Calculated Fermi velocity and density of states near the Fermi level of crystals that contain carbon

vdW-DF-cx calculations in SIESTA 5.4.2 gave the Fermi velocity and density of states near the Fermi level listed here for 9 crystals that contain carbon. The geometries come from an earlier relaxation with PBEsol.

```json
[
  {"crystal": "NbCrSiC", "structure": "R3m", "mean Fermi velocity (×10⁵ m/s)": 2.647, "DOS within 0.2 eV of the Fermi level (states/eV per atom)": 0.908},
  {"crystal": "TiNbCN", "structure": "P3m1", "mean Fermi velocity (×10⁵ m/s)": 2.495, "DOS within 0.2 eV of the Fermi level (states/eV per atom)": 0.717},
  {"crystal": "HfTiC", "structure": "R3m", "mean Fermi velocity (×10⁵ m/s)": 3.284, "DOS within 0.2 eV of the Fermi level (states/eV per atom)": 0.573},
  {"crystal": "VMoC2", "structure": "R-3m", "mean Fermi velocity (×10⁵ m/s)": 5.268, "DOS within 0.2 eV of the Fermi level (states/eV per atom)": 0.544},
  {"crystal": "ZrHfC", "structure": "R3m", "mean Fermi velocity (×10⁵ m/s)": 3.954, "DOS within 0.2 eV of the Fermi level (states/eV per atom)": 0.495},
  {"crystal": "NbSiGeC", "structure": "P3m1", "mean Fermi velocity (×10⁵ m/s)": 5.936, "DOS within 0.2 eV of the Fermi level (states/eV per atom)": 0.341},
  {"crystal": "LaC2", "structure": "I4/mmm", "mean Fermi velocity (×10⁵ m/s)": 7.654, "DOS within 0.2 eV of the Fermi level (states/eV per atom)": 0.321},
  {"crystal": "HfTiCN", "structure": "R3m", "mean Fermi velocity (×10⁵ m/s)": 6.786, "DOS within 0.2 eV of the Fermi level (states/eV per atom)": 0.293},
  {"crystal": "HfTaC2", "structure": "R-3m", "mean Fermi velocity (×10⁵ m/s)": 7.497, "DOS within 0.2 eV of the Fermi level (states/eV per atom)": 0.277}
]
```

Broadly, Fermi velocity and density of states near the Fermi level run opposite, so a higher Fermi velocity usually means a lower density of states near the Fermi level. The trend fails for NbCrSiC against TiNbCN. With the higher Fermi velocity (2.647 ×10⁵ m/s against 2.495 ×10⁵ m/s), NbCrSiC has the higher density of states near the Fermi level (0.908 states/eV per atom against 0.717 states/eV per atom). For the 3 crystals that contain niobium, the density of states near the Fermi level averages 0.655 states/eV per atom. For the others it averages 0.417 states/eV per atom.